Using SevenNet-l3i5+D3(BJ) in SevenNet, we obtain the change in volume per atom and distance to the site's neighbours of 18 point defects in crystals that contain zirconium. The table below lists the results.

| crystal | crystal structure | defect | change in volume (%) | mean distance to neighbours (Å) |
|---|---|---|---|---|
| ZrHfSe2S2 | P-3m1 | V-doped, cell of 24 atoms | −2.984 | 2.4631 |
| ZrHfO4 | P-4m2 | Sc-doped, cell of 24 atoms | −0.979 | 2.1371 |
| Sr2ZrTiO6 | I4/m | Ca-doped, cell of 40 atoms | −0.739 | 2.8274 |
| ZrCoBi | half-Heusler | Pb-doped, cell of 24 atoms | −0.148 | 2.6879 |
| Ba2ZrHfO6 | P4/mmm | 12.5% K | −0.139 | 3.0262 |
| ZrHf2S6 | P-3m1 | Cl-doped, cell of 36 atoms | −0.006 | 2.6534 |
| Zr3HfO8 | Pmm2 | Nb-doped, cell of 24 atoms | 0.201 | 1.9486 |
| Zr2Hf3Se7S3 | P3m1 | Br-doped, cell of 45 atoms | 0.772 | 2.8170 |
| Ba2ZrSnO6 | P4/mmm | In-doped, cell of 40 atoms | 0.992 | 2.1625 |
| ZrGeO4 | I4_1/a | Ga-doped, cell of 24 atoms | 1.119 | 1.8704 |
| ZrSnS4 | P-3m1 | Cl-doped, cell of 36 atoms | 1.355 | 2.7612 |
| ZrHf3Se5S3 | P3m1 | Bi-doped, cell of 36 atoms | 1.477 | 2.7820 |
| ZrSn3Se8 | P-3m1 | 4.17% I | 2.521 | 3.0569 |
| ZrTiPb2O6 | Pmm2 | Cl-doped, cell of 40 atoms | 2.651 | 2.4729 |
| ZrO2 | rutile | 25% F, +1% biaxial strain in the (001) plane | 3.387 | 2.2491 |
| Zr3Si3N8 | R3 | 6.25% S | 4.030 | 2.4419 |
| ZrSn3S8 | C2/m | 12.5% Sb | 7.787 | 2.8624 |
| ZrSnO4 | P-3m1 | Cl-doped, cell of 24 atoms | 8.824 | 2.6156 |

Comparing the change in volume per atom with the distance to the site's neighbours, we see no consistent pattern in this table. The distance to the site's neighbours is largest for ZrSn3Se8 with 4.17% I, at 3.0569 Å, and smallest for Ga-doped ZrGeO4, at 1.8704 Å. Splitting the table, we find a mean distance to the site's neighbours of 2.3678 Å for the 9 crystals that contain oxygen and of 2.7251 Å for the rest.